We calculated the lattice parameter a, band gap and effective hole mass of 7 crystals of space group I-43m with PBEsol in Quantum ESPRESSO and list the results below.

| crystal | a (Å) | band gap (eV) | hole mass (mₑ) |
|---|---|---|---|
| Na3AsSe4 | 7.30 | 0.370 | 0.727 |
| VTl3Se4 | 7.65 | 1.510 | 0.784 |
| Li3SbS4 | 6.74 | 1.673 | 0.669 |
| Na3NbS4 | 7.07 | 1.743 | 0.808 |
| Na3SbS4 | 7.12 | 1.831 | 0.933 |
| Na3TaS4 | 7.08 | 2.130 | 0.819 |
| K3SbS4 | 7.64 | 2.138 | 1.476 |

Ordered by effective hole mass, the crystals fall roughly into the same order of band gap. One departure from this trend concerns Na3AsSe4 and Li3SbS4. Although the effective hole mass of Na3AsSe4 is larger (0.727 mₑ versus 0.669 mₑ), its band gap is smaller (0.370 eV versus 1.673 eV). The crystals Li3SbS4 1.673 eV, Na3SbS4 1.831 eV, K3SbS4 2.138 eV differ only in one element, taken from successive rows of the same group, and their band gap increases throughout. K3SbS4 has the largest band gap in the table, at 2.138 eV, and Na3AsSe4 the smallest, at 0.370 eV.